### Crystals that contain selenium: band gaps

We ran PBE0@PBE calculations in GPAW on 17 crystals that contain selenium, and what you see in the table are the resulting band gaps. One thing to keep in mind: the structures were relaxed beforehand with a different method, PBEsol. The mean atomic mass isn't something we calculated. It follows directly from the formula.

| crystal | structure | band gap (eV) | mean atomic mass (u) |
|---|---|---|---|
| CsHSeO4 | P2_1/c | 6.688 | 39.55 |
| MgZnCd2Te3Se | P1 | 2.586 | 97.03 |
| Na3SbSe4 | I-43m | 2.524 | 63.33 |
| Y2CdSe4 | P-6m2 | 2.582 | 86.59 |
| Mg4Te2SeS | Amm2 | 3.304 | 57.93 |
| RbLaSe2 | R-3m | 3.740 | 95.58 |
| Zn3SeS2 | P3m1 | 3.451 | 56.54 |
| Al2GaInSe6 | Pm | 2.483 | 71.23 |
| Zn8TeSeS6 | Cm | 2.590 | 57.62 |
| Cd2TeSe | P3m1 | 1.662 | 107.85 |
| GeSnSe2 | Cmc2_1 | 0.582 | 87.32 |
| BaSeO4 | F-43m | 6.107 | 46.72 |
| In2CdSe4 | Ama2 | 1.967 | 93.99 |
| Mg7HgTe2Se6 | Amm2 | 2.995 | 68.73 |
| Cd8Te3Se4S | R3m | 1.772 | 101.88 |
| ZnCd2Te2Se | P3m1 | 1.544 | 104.06 |
| Cs2H2SeSO8 | Pc | 6.796 | 36.20 |

The band gap spans from 0.582 eV for GeSnSe2 up to 6.796 eV for Cs2H2SeSO8. A crystal with a larger band gap here usually has a lower mean atomic mass, though it isn't a strict rule. If you compare RbLaSe2 with Na3SbSe4, it goes against the trend. RbLaSe2 has the larger band gap (3.740 eV against 2.524 eV), and still its mean atomic mass (95.58 u) is higher than that of Na3SbSe4 (63.33 u).